This table reports the maximum atomic spin moment and density of states near the Fermi level of 6 crystals of four elements, calculated with PBE using CP2K 2026.2. Before these calculations, the structures had been relaxed with LDA.

| crystal | structure | max. spin moment of an atom (μB) | DOS within 0.2 eV of the Fermi level (states/eV per atom) |
|---|---|---|---|
| Mn6ZnGaN2 | Fm-3m | 1.27 | 0.7 |
| Mn6GaAgN2 | Fm-3m | 1.41 | 0.8 |
| MnFe2NiB4 | Pm | 1.62 | 0.4 |
| Mn2FeCoB4 | Pm | 1.80 | 0.5 |
| La2ScFeO6 | P4/mmm | 2.19 | 0.4 |
| Ba2TiMnO6 | P4/mmm | 2.73 | 0.1 |

There is a general tendency for the maximum atomic spin moment to be smaller where the density of states near the Fermi level is higher. Compared with Mn6ZnGaN2, Mn6GaAgN2 has a higher density of states near the Fermi level (0.8 states/eV per atom vs. 0.7 states/eV per atom) and still a larger maximum atomic spin moment (1.41 μB vs. 1.27 μB), contrary to the trend. The lowest density of states near the Fermi level is found for Ba2TiMnO6 (0.1 states/eV per atom), the highest density of states near the Fermi level for Mn6GaAgN2 (0.8 states/eV per atom).